Calculated volume per atom and density of 6 crystals that contain lithium are given below. Method: SevenNet-l3i5+D3(BJ). Program: SevenNet. Mean atomic mass is fixed by the formula and is not a calculated quantity.

```
crystal	structure	mean atomic mass (u)	volume per atom (Å³)	density (g/cm³)
Li2SnN2	P-3m1	32.1	9.957	5.4
Li2HfF6	P-31m	34.0	11.055	5.1
LiScSe2	I4_1/amd	52.5	19.647	4.4
Na3Li3CdBr8	C2/m	56.1	24.372	3.8
LiCuBr2	P-4m2	57.6	21.586	4.4
NaLi7O4	Cm	11.3	8.629	2.2
```

Density ranges from 2.2 g/cm³ for NaLi7O4 to 5.4 g/cm³ for Li2SnN2. Sorting by density gives no clear pattern in volume per atom. Mean atomic mass (u) over volume per atom (Å³) gives density. A factor of 1.6605 converts the result to g/cm³.